The distance to the site's neighbours, maximum atomic spin moment and density of states near the Fermi level of point defects in crystals that contain cobalt

This section treats 12 point defects in crystals that contain cobalt. The table gives their distance to the site's neighbours, maximum atomic spin moment and density of states near the Fermi level, each computed with PBE in the unnamed code.

```
crystal,crystal structure,defect,mean distance to neighbours (Å),max. spin moment of an atom (μB),DOS within 0.4 eV of the Fermi level (states/eV per atom)
CoAs,Pnma,"Sn-doped, cell of 32 atoms",2.547,0.29,0.57
Al3CoNiPt,C2/m,"Pd-doped, cell of 24 atoms",2.749,0.58,0.52
Al2CoNi,Heusler,"Fe-doped, cell of 32 atoms",2.490,0.83,0.52
V3Co2NiSi3,P3m1,"Zn-doped, cell of 36 atoms",2.478,1.00,0.56
Co2Cu3,R-3m,7.14% Ni,2.533,1.65,0.86
CoIrRu2,P3m1,5.56% Au,2.719,1.77,1.08
MnFe2Co,P2/m,12.5% Ni,2.474,2.43,1.23
FeCo6Ni5,P3m1,20% Pd,2.613,2.55,1.02
Fe5Co2,Fmmm,25% Zn,2.504,2.61,0.90
Fe3Co5Pt2,P4/mmm,"Ni-doped, cell of 40 atoms",2.470,2.79,0.87
Fe2Co3Ni3,Pmmm,16.7% Mn,2.542,2.92,0.97
Mn2FeCo3Ni6,Pmm2,16.7% Li,2.535,3.11,1.08
```

Consider Co2Cu3 with 7.14% Ni and Ni-doped Fe3Co5Pt2. Their density of states near the Fermi level nearly coincides at 0.86 states/eV per atom and 0.87 states/eV per atom, while the maximum atomic spin moment takes the distinct values 1.65 μB and 2.79 μB. The density of states near the Fermi level and the maximum atomic spin moment largely move together: where the density of states near the Fermi level is higher, the maximum atomic spin moment is usually larger too. CoIrRu2 with 5.56% Au and Ni-doped Fe3Co5Pt2 depart from the trend. With a density of states near the Fermi level of 1.08 states/eV per atom, CoIrRu2 with 5.56% Au exceeds Ni-doped Fe3Co5Pt2 (0.87 states/eV per atom), yet the maximum atomic spin moment of CoIrRu2 with 5.56% Au, 1.77 μB, is smaller than that of Ni-doped Fe3Co5Pt2, 2.79 μB. The mean density of states near the Fermi level is 1.01 states/eV per atom among the 6 crystals that contain iron and 0.69 states/eV per atom among the others.